## Crystals of space group Pmmm that contain fluorine and their calculated volume per atom, lattice parameter b and formation energy

The volume per atom, lattice parameter b and formation energy of 6 crystals of space group Pmmm that contain fluorine were calculated with SevenNet-l3i5, using SevenNet, and are collected in the table.

<table>
<tr><th>crystal</th><th>volume per atom (Å³)</th><th>b (Å)</th><th>formation energy (eV/atom)</th></tr>
<tr><td>TaNbO4F2</td><td>15.7</td><td>5.516</td><td>-2.7651</td></tr>
<tr><td>Zr2Pb2N3F3</td><td>15.3</td><td>4.272</td><td>-1.4695</td></tr>
<tr><td>Hf2Pb2N3F3</td><td>14.9</td><td>4.221</td><td>-1.5923</td></tr>
<tr><td>Sn2Pb2N3F3</td><td>15.1</td><td>4.214</td><td>-0.5783</td></tr>
<tr><td>Ti2Pb2N3F3</td><td>13.4</td><td>4.005</td><td>-1.4479</td></tr>
<tr><td>CdSiH3F3</td><td>14.5</td><td>3.697</td><td>-1.1927</td></tr>
</table>

Across the table, lattice parameter b and volume per atom tend to increase together: crystals with a larger lattice parameter b mostly have a larger volume per atom. Hf2Pb2N3F3 and Sn2Pb2N3F3 run counter to this trend. The lattice parameter b is 4.221 Å for Hf2Pb2N3F3 and 4.214 Å for Sn2Pb2N3F3, whereas the volume per atom is 14.9 Å³ and 15.1 Å³, so that the volume per atom of Hf2Pb2N3F3 is smaller despite its larger lattice parameter b. The smallest volume per atom in the table is that of Ti2Pb2N3F3 (13.4 Å³), and the largest volume per atom is that of TaNbO4F2 (15.7 Å³). For Ti2Pb2N3F3 13.4 Å³, Zr2Pb2N3F3 15.3 Å³, Hf2Pb2N3F3 14.9 Å³, which differ only in one element taken down a group, the volume per atom rises at some steps and falls at others.